This table gives calculated values of the mean nearest-neighbour distance, shear modulus and Debye temperature for 21 crystals of space group P-1. All calculations were carried out with SevenNet-0 in SevenNet.

| crystal | mean nearest-neighbour distance (Å) | shear modulus (GPa) | elastic Debye temperature (K) |
|---|---|---|---|
| SrAs2H4O8 | 1.3710 | 19 | 342.11 |
| La2C2BrN4Cl | 1.8739 | 28 | 315.92 |
| Hf2SiGeO8 | 1.8744 | 106 | 562.24 |
| Sr5P3O12 | 1.8802 | 26 | 334.09 |
| HfSiGePbO8 | 1.8840 | 90 | 510.97 |
| SrGe2O5 | 1.8853 | 44 | 416.53 |
| BaGe2O5 | 1.9211 | 43 | 385.94 |
| VBi2SbO8 | 1.9816 | 53 | 373.59 |
| VCrB2 | 1.9824 | 100 | 669.18 |
| HfTiTaRuO8 | 1.9924 | 72 | 456.28 |
| Y4TiNi3O12 | 2.0167 | 54 | 460.52 |
| Sr5Sb2PO12 | 2.0245 | 50 | 421.03 |
| HfTiTaNbO8 | 2.0259 | 65 | 438.97 |
| Ta2NbMoO8 | 2.0280 | 62 | 415.33 |
| Y4Ti3NiO12 | 2.0631 | 58 | 486.49 |
| Na4Ta3SbO12 | 2.0802 | 89 | 527.84 |
| Nb4S5O5 | 2.0819 | 11 | 224.29 |
| Sr4HfNb3O12 | 2.1626 | 58 | 431.51 |
| Sr4Hf3NbO12 | 2.1780 | 67 | 427.60 |
| Sc8AlGaN10 | 2.1837 | 109 | 734.16 |
| Na3Y3Se2S4 | 2.8101 | 23 | 288.13 |

There is a general tendency for the Debye temperature to rise with the shear modulus: a higher shear modulus mostly goes with a higher Debye temperature. Sr4Hf3NbO12 and Y4TiNi3O12 go against this tendency. The shear modulus is higher for Sr4Hf3NbO12 (67 GPa) than for Y4TiNi3O12 (54 GPa), whereas the Debye temperature of Sr4Hf3NbO12, 427.60 K, is lower than that of Y4TiNi3O12, 460.52 K. Comparing HfTiTaNbO8 with Y4Ti3NiO12 gives another counter-example: the shear modulus of HfTiTaNbO8 is 65 GPa and that of Y4Ti3NiO12 is 58 GPa, so HfTiTaNbO8 has the higher shear modulus, but its Debye temperature is lower, at 438.97 K against 486.49 K.